# Calculated ionisation energy, band gap and electron affinity of films with (001) faces

This table covers 12 films with (001) faces. For each crystal it gives the ionisation energy, band gap and electron affinity. The values come from calculations with rev-vdW-DF2, run in CP2K 2026.2.

\begin{tabular}{lrrrrr}
\hline
crystal & crystal structure & film & ionisation energy (eV) & band gap (eV) & electron affinity (eV) \\
\hline
Sr2PdO3(001) & Immm & 12.7 Å & 3.1 & 0.3 & 2.830 \\
Rb2CaH3Cl(001) & – & 15 Å, Cl at the surface & 5.4 & 3.6 & 1.802 \\
PbSnS2(001) & – & 12 Å, Sn at the surface & 4.7 & 1.2 & 3.558 \\
SiGe4(001) & C2/m & 8.5 Å, H-capped & 4.6 & 1.3 & 3.225 \\
Rb2CaH3F(001) & – & 15 Å, F at the surface & 3.8 & 2.8 & 0.986 \\
Rb2CaH3Br(001) & – & 15 Å, Br at the surface & 6.4 & 3.7 & 2.700 \\
Rb2CaH4(001) & – & 15 Å, H at the surface & 4.1 & 3.2 & 0.846 \\
PbS(001) & – & 12 Å, Pb at the surface & 4.3 & 1.3 & 3.058 \\
SnSe(001) & – & 12 Å, Se at the surface & 4.3 & 0.6 & 3.688 \\
ScN(001) & rock salt & 6.8 Å & 3.8 & 0.2 & 3.599 \\
Sn2SeS(001) & – & 12 Å, S at the surface & 4.3 & 0.8 & 3.542 \\
CdPbS2(001) & – & 12 Å, Cd at the surface & 5.0 & 0.3 & 4.766 \\
\hline
\end{tabular}

No crystal in the table has a band gap above that of Rb2CaH3Br(001), which is 3.7 eV. None has a band gap below that of ScN(001), which is 0.2 eV. Crystals with a larger band gap mostly have a smaller electron affinity.

Compare PbSnS2(001) with Sr2PdO3(001). The band gap is larger for PbSnS2(001) (1.2 eV against 0.3 eV). The electron affinity is larger for PbSnS2(001) (3.558 eV against 2.830 eV). This runs against the tendency. The comparison of Rb2CaH3Br(001) with Rb2CaH3F(001) also runs against the tendency. The band gap is 3.7 eV for Rb2CaH3Br(001) and 2.8 eV for Rb2CaH3F(001), so it is larger for Rb2CaH3Br(001). The electron affinity is 2.700 eV for Rb2CaH3Br(001) and 0.986 eV for Rb2CaH3F(001), so it is larger for Rb2CaH3Br(001).